We computed the mean nearest-neighbour distance and density of 15 crystals of three elements at the SevenNet-0 level in SevenNet 0.13.0, and the table gathers the values. The mean atomic mass is not produced by the calculations but is fixed by the formula.

```
crystal   structure  mean atomic mass (u)  mean nearest-neighbour distance (Å)  density (g/cm³)
CuAg2Sn     Heusler                 99.50                               2.8571              9.2
CrPdSb2       P-3m1                100.48                               2.7644              8.0
Cd4TeSe3      P-43m                101.77                               2.7202              5.4
MgGa2Te4        I-4                 96.31                               2.6963              4.8
CoIrRu         P3m1                117.41                               2.6129             14.6
ScAgS2          R3m                 54.24                               2.5310              4.3
NiPtGe2      Pmn2_1                 99.76                               2.4618             10.8
Fe4Se3S3        R32                 55.65                               2.3066              6.0
LuScO3         Pnma                 53.58                               2.1152              7.3
Hf3PbO8        Immm                 72.56                               2.1008              9.2
CrNiO2         P3m1                 35.67                               2.0848              6.1
KNbO3           R-3                 36.00                               2.0740              3.8
Hf3SnO8       P-4m2                 65.18                               2.0584              9.4
Cu3AgO2        R-3m                 55.08                               1.9196              6.5
MoSi2C3        P3m1                 31.36                               1.9043              4.7
```

On the whole, the mean atomic mass rises with the mean nearest-neighbour distance. One departure concerns CuAg2Sn and CoIrRu. With 2.8571 Å, CuAg2Sn has a larger mean nearest-neighbour distance than CoIrRu with 2.6129 Å, but its mean atomic mass is lower: 99.50 u compared with 117.41 u. For Hf3PbO8 and CrNiO2 the mean nearest-neighbour distance is nearly the same, 2.1008 Å and 2.0848 Å, whereas the mean atomic mass differs clearly: 72.56 u for Hf3PbO8 and 35.67 u for CrNiO2. Of all the entries, CuAg2Sn reaches the largest mean nearest-neighbour distance (2.8571 Å), while MoSi2C3 has the smallest mean nearest-neighbour distance (1.9043 Å).